### Calculated values of gap between filled and empty levels and maximum atomic spin moment: nitrogen-doped crystals

For each of the 7 nitrogen-doped crystals below, the gap between filled and empty levels and maximum atomic spin moment were calculated with PBE, using the unnamed code.

\begin{tabular}{lrrrr}
\hline
crystal & crystal structure & defect & gap between filled and empty levels (eV) & max. spin moment of an atom (μB) \\
\hline
TiSiC2 & R3m & N-doped, cell of 48 atoms & 0.00 & 0.1 \\
Mg3Zn2O5 & R-3m & N-doped, cell of 40 atoms & 0.00 & 0.4 \\
TiO2 & Pnnm & N-doped, −1.5\% biaxial strain in the (100) plane, cell of 48 atoms & 0.73 & 0.5 \\
CsFeS2 & Immm & N-doped, cell of 32 atoms & 0.14 & 2.7 \\
MgZnW2O8 & P2 & N-doped, cell of 24 atoms & 0.46 & 0.5 \\
ZnAlInSe4 & I-4 & N-doped, cell of 35 atoms & 0.02 & 0.4 \\
Mg2ZnO3 & P-3m1 & N-doped, cell of 24 atoms & 0.00 & 0.4 \\
\hline
\end{tabular}

Among the 4 crystals that contain oxygen, the gap between filled and empty levels averages 0.30 eV. Among the remaining crystals it averages 0.05 eV. On the whole, the gap between filled and empty levels tends to be larger where the maximum atomic spin moment is larger. N-doped CsFeS2 and N-doped TiO2 run against this trend. The maximum atomic spin moment of N-doped CsFeS2 is larger (2.7 μB versus 0.5 μB), while its gap between filled and empty levels is smaller (0.14 eV versus 0.73 eV).